## Table of density of states near the Fermi level and maximum shift of a host atom for point defects in crystals that contain platinum

The table below lists the calculated density of states near the Fermi level and maximum shift of a host atom of 9 point defects in crystals that contain platinum, obtained with PBEsol in VASP.

```
crystal	crystal structure	defect	DOS within 0.4 eV of the Fermi level (states/eV per atom)	max. shift of a host atom (Å)
Nb3Pt	Pm-3n	Nb-on-Pt antisite, cell of 32 atoms	0.97	0.015
Y2Pt2SiTe	R3m	Y vacancy (10-fold site), cell of 23 atoms	0.32	0.982
LaInPt4	F-43m	Pt vacancy, cell of 23 atoms	0.45	0.295
Li4Pd3Pt3B2	P2_1	Li-on-Pt antisite (site 1 of 3), cell of 24 atoms	0.29	0.281
PtRuO4	Cmmm	O vacancy (next to 1 Pt and 2 Ru), cell of 23 atoms	0.52	0.259
PdPtTe2Se2	P3m1	Te vacancy (site 4 of 4), cell of 35 atoms	0.37	0.172
Pd3Pt	Cu3Au type	Pt-on-Pd antisite, cell of 32 atoms	1.55	0.006
CaScPt4	F-43m	Pt-on-Sc antisite, cell of 24 atoms	0.66	0.183
Fe6CoPt	P4/mmm	Co vacancy, cell of 31 atoms	0.80	0.065
```

At the top of the range stands the Y vacancy in Y2Pt2SiTe, with a maximum shift of a host atom of 0.982 Å. At the bottom stands the Pt-on-Pd antisite in Pd3Pt, with 0.006 Å. Density of states near the Fermi level and maximum shift of a host atom tend to move in opposite directions here, a higher density of states near the Fermi level mostly coming with a smaller maximum shift of a host atom. Against the tendency, the O vacancy in PtRuO4 combines a higher density of states near the Fermi level than the Te vacancy in PdPtTe2Se2 (0.52 states/eV per atom against 0.37 states/eV per atom) with a maximum shift of a host atom that is larger (0.259 Å against 0.172 Å).